This table lists 7 crystals of four elements with their volume per atom, density and net spin moment per atom. All values were calculated with r2SCAN in the unnamed code.

```
crystal	volume per atom (Å³)	density (g/cm³)	net moment per atom (μB)
FeCu2GeSe4 (I-42m)	21.635	5.48	0.00
Na4CuPdF8 (P-1)	12.525	3.92	0.07
Sr2NiTeO6 (I4/m)	12.367	6.14	0.20
Sr2GaOsO6 (Fm-3m)	11.998	7.35	0.30
CoNiCu4Ag2 (Pm)	12.920	9.44	0.33
MnFe2Ni6Pt3 (Pmm2)	12.354	12.37	1.33
Gd2GaAu2P (P-6m2)	21.251	10.54	2.42
```

The highest density in the table belongs to MnFe2Ni6Pt3, at 12.37 g/cm³, and the lowest to Na4CuPdF8, at 3.92 g/cm³. Sorting by net spin moment per atom brings out a trend: the density is mostly higher where the net spin moment per atom is larger, even if not in every case. Not every pair follows this. Na4CuPdF8 has a larger net spin moment per atom than FeCu2GeSe4, 0.07 μB against 0.00 μB, yet its density is lower: 3.92 g/cm³ against 5.48 g/cm³.